Mean nearest-neighbour distance and formation energy of crystals of four elements

The mean nearest-neighbour distance and formation energy of 13 crystals of four elements were calculated with r2SCAN in VASP and are tabulated below.

| crystal | structure | mean nearest-neighbour distance (Å) | formation energy (eV/atom) |
|---|---|---|---|
| Al2Ga2SbAs3 | P3m1 | 2.482 | −0.439 |
| CaMgPb2P4 | I-4 | 2.618 | −0.266 |
| Li3Fe3PdO8 | R-3m | 2.044 | −1.630 |
| TaNb3As2P2 | Pmm2 | 2.567 | −0.903 |
| Ta4GeSnC4 | P3m1 | 2.144 | 0.080 |
| YScGa4N6 | Cm | 1.987 | −1.036 |
| TaNb2Al7Cu2 | Cm | 2.650 | −0.263 |
| AlAgTeS | Pmm2 | 2.538 | −0.385 |
| K2TaNbO6 | P4mm | 2.113 | −2.887 |
| HfCo2NiSi4 | Pm | 2.335 | −0.356 |
| Sc3AlCu2O8 | R-3m | 1.961 | −2.735 |
| TaNb2VO10 | Cm | 1.855 | −2.817 |
| Ni4Pt3SiGe3 | P3m1 | 2.405 | −0.313 |

Among these crystals the formation energy is highest for Ta4GeSnC4 (0.080 eV/atom) and lowest for K2TaNbO6 (−2.887 eV/atom). In most cases the mean nearest-neighbour distance is larger where the formation energy is higher. Although the formation energy of Ta4GeSnC4 is higher than that of TaNb3As2P2 (0.080 eV/atom against −0.903 eV/atom), its mean nearest-neighbour distance is smaller (2.144 Å against 2.567 Å). Averaged over the 4 crystals that contain oxygen, the formation energy is −2.517 eV/atom, compared with −0.431 eV/atom for the rest.